Crystals that contain oxygen: volume per atom and density

This table records the volume per atom and density calculated for 13 crystals that contain oxygen. The unnamed code was used with r2SCAN+D3(BJ) throughout. The mean atomic mass was obtained from the formula of each crystal, not from the calculations.

```
crystal,structure,volume per atom (Å³),mean atomic mass (u),density (g/cm³)
NbI2O,C2,27.277,90.68,5.5
RuC3Br2O3,C2/m,19.288,38.32,3.3
Sn2O3,C2/m,15.784,57.08,6.0
CdO,rock salt,12.874,64.20,8.3
NaTaO3,R-3,12.623,50.39,6.6
ScZrTaO6,P4_2nm,12.098,45.90,6.3
Sc2ZnO4,spinel,11.752,31.33,4.4
SrMgTi2O6,Fm-3m,11.395,30.37,4.4
SnO2,P4_2/nmc,11.281,50.24,7.4
MgTiO3,R-3,10.120,24.03,3.9
V2O5,C2/c,10.078,25.98,4.3
ScGa3O6,R3,10.057,35.01,5.8
Na2Al3AgO6,C2/m,9.708,27.57,4.7
```

The highest density in the table, 8.3 g/cm³, was found for CdO. The lowest, 3.3 g/cm³, was found for RuC3Br2O3. Crystals with a higher density mostly had a higher mean atomic mass as well. One counterexample was SnO2, whose density of 7.4 g/cm³ was higher than that of NbI2O, at 5.5 g/cm³. Its mean atomic mass, 50.24 u, was nevertheless lower than the 90.68 u found for NbI2O. For NbI2O the volume per atom was 27.277 Å³, and for SnO2 it was 11.281 Å³. This difference made NbI2O the less dense of the two, even though its atoms were heavier. Calculations of this kind did not show whether all of these crystals can be made, and some of them exist only on paper.